The table lists the surface energy and mean nearest-neighbour distance of 11 films with (001) faces that contain cobalt, which I calculated with MACE-MPA-0 in MACE.

<table>
<tr><th>crystal</th><th>crystal structure</th><th>film</th><th>surface energy (J/m²)</th><th>mean nearest-neighbour distance (Å)</th></tr>
<tr><td>Co4Ni(001)</td><td>C2/m</td><td>10.5 Å</td><td>2.71</td><td>2.432</td></tr>
<tr><td>CoNi2Si6(001)</td><td>Immm</td><td>11.4 Å</td><td>1.32</td><td>2.311</td></tr>
<tr><td>CoCu(001)</td><td>P2/m</td><td>12.1 Å</td><td>1.60</td><td>2.451</td></tr>
<tr><td>CoRu(001)</td><td>Cmcm</td><td>11.7 Å</td><td>2.56</td><td>2.417</td></tr>
<tr><td>AlCo(001)</td><td>P2_13</td><td>11.5 Å</td><td>2.02</td><td>2.383</td></tr>
<tr><td>CoCu5(001)</td><td>P2/m</td><td>12.4 Å</td><td>1.26</td><td>2.522</td></tr>
<tr><td>Co(001)</td><td>fcc</td><td>14.1 Å</td><td>2.61</td><td>2.450</td></tr>
<tr><td>CoNiSi4(001)</td><td>C2/m</td><td>19.3 Å</td><td>1.64</td><td>2.308</td></tr>
<tr><td>CoGe(001)</td><td>P2_13</td><td>9.3 Å</td><td>1.27</td><td>2.373</td></tr>
<tr><td>CoSi(001)</td><td>P2_13</td><td>6.6 Å</td><td>1.98</td><td>2.304</td></tr>
<tr><td>CoNiSi2(001)</td><td>P2_1</td><td>13.3 Å</td><td>1.46</td><td>2.322</td></tr>
</table>

CoCu5(001) has the largest mean nearest-neighbour distance in the table (2.522 Å), and CoSi(001) has the smallest mean nearest-neighbour distance (2.304 Å). The surface energy and the mean nearest-neighbour distance do not appear to be related in any clear way here.